### Computed work function and density of states near the Fermi level of films that contain indium

The table below contains 19 films that contain indium. For each of them it gives the work function and density of states near the Fermi level, which were calculated with PBEsol using VASP 6.6.1.

```
crystal,crystal structure,film,work function (eV),DOS within 0.2 eV of the Fermi level (states/eV per atom)
In3Bi2Sb(100),–,"8 Å, Bi at the surface",4.375,0.51
Th3In4Hg2(11-20),–,"7 Å, In at the surface",4.009,1.05
In4Au3Si2(111),–,"11 Å, Si at the surface",4.811,0.33
InNi2Bi(100),Pmn2_1,8.1 Å,4.326,0.66
Li2InAg(110),F-43m,4.6 Å,3.457,0.47
Mg2InAu(0001),–,"8 Å, In at the surface",3.886,0.37
BaInCuH6(110),F-43m,10.8 Å,3.857,0.17
In3Ni2(0001),P-3m1,10.5 Å,4.157,0.46
Hf5In4Sn6(0001),–,"13 Å, In at the surface",3.902,0.62
GaInSe2(110),P4/mmm,11.3 Å,4.400,0.40
Na2Li4InSb(10-10),R-3m,4.2 Å,2.567,0.30
InC(0001),P6_3/mmc,5.0 Å,4.498,0.71
In4Au(100),C2/m,9.2 Å,4.077,0.44
Zr2InCo2(100),P4/mbm,7.1 Å,3.592,0.78
In2Ni2Au(11-20),P3m1,4.3 Å,4.486,0.67
TaInPd6(100),–,"8 Å, Ta at the surface",4.785,0.62
In2AuSn2(010),Fmm2,4.9 Å,4.253,0.51
In4CdAu(110),–,"9 Å, Cd at the surface",4.109,0.44
In3Au2Sn(10-11),R-3m,12.0 Å,4.168,0.39
```

The largest work function in the table belongs to In4Au3Si2(111), at 4.811 eV. The smallest belongs to Na2Li4InSb(10-10), at 2.567 eV. In this table, the work function and the density of states near the Fermi level show no clear relation to each other. The work function hardly separates Th3In4Hg2(11-20) (4.009 eV) from In4Au(100) (4.077 eV), whereas the density of states near the Fermi level does: 1.05 states/eV per atom for Th3In4Hg2(11-20) and 0.44 states/eV per atom for In4Au(100).